A table of effective hole mass and minimum direct gap for crystals that contain calcium

Using CP2K 2026.2 with PBE+D3, I calculated the effective hole mass and minimum direct gap of 12 crystals that contain calcium, and these are the values.

```
crystal              hole mass (mₑ)  minimum direct gap (eV)
Ca5Te4O (I4/mmm)                0.3                    1.228
CaLi4Se2I2 (P4/mmm)             0.6                    2.472
CaZnSn2O4 (I4mm)                1.7                    1.804
SrCa2SnF8 (P4mm)                1.5                    3.831
CaMg2Sb2 (P-3m1)                0.2                    1.238
SrCaI2F2 (R-3m)                 0.7                    3.961
CaGaGeH (P3m1)                  0.1                    0.848
CaS (rock salt)                 0.5                    3.400
Ca5Se4O (I4/mmm)                0.4                    1.954
SrCaO2 (P-6m2)                  0.8                    3.330
CaF2 (fluorite)                 2.0                    7.424
Ca4Te3Se (P-4m2)                1.1                    2.406
```

The effective hole mass and the minimum direct gap tend to go together: a larger effective hole mass mostly comes with a larger minimum direct gap. This does not hold for CaZnSn2O4 and CaS. With 1.7 mₑ against 0.5 mₑ, CaZnSn2O4 has the larger effective hole mass, yet its minimum direct gap is smaller: 1.804 eV against 3.400 eV.